Below are calculated values of the minimum optical phonon frequency and volume per atom for 12 crystals that contain selenium. The method throughout was PBEsol, run in the unnamed plane-wave code. The mean atomic mass is not a calculated result. It follows directly from the formula.

```
crystal,structure,min. optical phonon at Γ (cm⁻¹),mean atomic mass (u),volume per atom (Å³)
TiSe,WC type,272.30,63,16.493
PbSeO,P2_13,51.94,101,19.312
GeSeS,P4/mbm,-73.78,61,20.033
AlCuSe2,I-42d,61.20,62,21.274
Mg2ZnHgSe4,P4mm,-44.88,79,21.293
BaAgSeF,P4/nmm,54.53,86,21.476
Sb4SeS5,P2_1/m,20.25,73,24.084
Ag2SnSeS2,Cmc2_1,25.30,80,24.652
TaInSe4,Cmmm,-45.60,102,25.409
GeSnTeSe,R3m,68.97,99,26.363
InHgPSe,R3m,30.46,106,26.887
SnPb2Se3,Immm,11.51,128,27.668
```

For minimum optical phonon frequency, the extremes are TiSe at 272.30 cm⁻¹ and GeSeS at -73.78 cm⁻¹, the former being the highest and the latter the lowest in the set. As far as this table goes, knowing the minimum optical phonon frequency of a crystal tells one little about its volume per atom. In the table below, any negative phonon frequency is an imaginary one. Where one appears, the structure is not stable as it stands.